## Calculated change in volume per atom, substitution energy and distance to the site's neighbours for vanadium-doped crystals

Scope: 11 vanadium-doped crystals. Quantities: change in volume per atom, substitution energy and distance to the site's neighbours. All were calculated with PET-MAD-S 1.6 in UPET 0.3.1.

| crystal | crystal structure | defect | change in volume (%) | substitution energy (eV) | mean distance to neighbours (Å) |
|---|---|---|---|---|---|
| HfTa2C3 | Immm | V-doped, cell of 30 atoms | −1.2 | 0.5 | 2.198 |
| TaW2MoN4 | P-3m1 | V-doped, cell of 32 atoms | −1.0 | −0.7 | 2.167 |
| WSiGe | I4mm | V-doped, cell of 27 atoms | −0.6 | −0.5 | 2.630 |
| Ta2C | CdI2 type | V-doped, cell of 27 atoms | −1.0 | 0.4 | 2.109 |
| Ta2W | P4/mmm | V-doped, cell of 24 atoms | −1.0 | 0.1 | 2.821 |
| TaSiGe | P3_212 | V-doped, cell of 27 atoms | −1.1 | 0.2 | 2.692 |
| Mo | bcc | V-doped, cell of 32 atoms | −0.7 | −0.5 | 2.716 |
| ZrHfTiN3 | P3m1 | V-doped, cell of 24 atoms | −2.1 | 1.7 | 2.194 |
| W2Si3Ge | Cmmm | V-doped, cell of 24 atoms | −0.9 | −0.4 | 2.568 |
| OsO2 | P4_2/mnm | V-doped, cell of 24 atoms | −0.9 | −4.1 | 1.936 |
| ReO3 | P6_322 | V-doped, +1.5% biaxial strain in the (0001) plane, cell of 24 atoms | −0.6 | −1.8 | 1.892 |

The trend is negative. Crystals whose substitution energy is higher usually show a smaller change in volume per atom. Compare V-doped WSiGe and V-doped OsO2. Substitution energy: −0.5 eV and −4.1 eV. Change in volume per atom: −0.6 % and −0.9 %. So V-doped WSiGe has the higher substitution energy but the larger change in volume per atom.

The same kind of exception occurs for V-doped W2Si3Ge and V-doped TaW2MoN4. V-doped W2Si3Ge has the higher substitution energy, −0.4 eV compared with −0.7 eV. Its change in volume per atom, however, is larger, −0.9 % compared with −1.0 %. V-doped ZrHfTiN3 has the highest substitution energy in the table, at 1.7 eV. V-doped OsO2 has the lowest, at −4.1 eV. Each defect is neutral. Its energy counts atoms as exchanged with the pure elements.